Calculated band gaps of 9 crystals that contain gallium. Method SCAN, program GPAW. Before these calculations, all structures were relaxed with PBE. The mean atomic mass is not calculated but taken from the formula.

| crystal | structure | band gap (eV) | mean atomic mass (u) |
|---|---|---|---|
| Al2GaSb2As | P3m1 | 0.4 | 74 |
| AlGaIn2N4 | P3m1 | 0.8 | 48 |
| Al2GaAs3 | Cmcm | 0.0 | 58 |
| GaInCu2O4 | P-3m1 | 0.5 | 47 |
| AlGa2As2P | Imm2 | 1.3 | 58 |
| GaInAs2 | P3m1 | 0.0 | 84 |
| GaN | wurtzite | 2.2 | 42 |
| GaInAsP | Pmm2 | 0.4 | 73 |
| GaSb | I-4m2 | 0.0 | 96 |

Where mean atomic mass is higher, band gap is mostly smaller. Al2GaSb2As and Al2GaAs3 go against this. Al2GaSb2As has the higher mean atomic mass (74 u against 58 u) but a larger band gap (0.4 eV against 0.0 eV).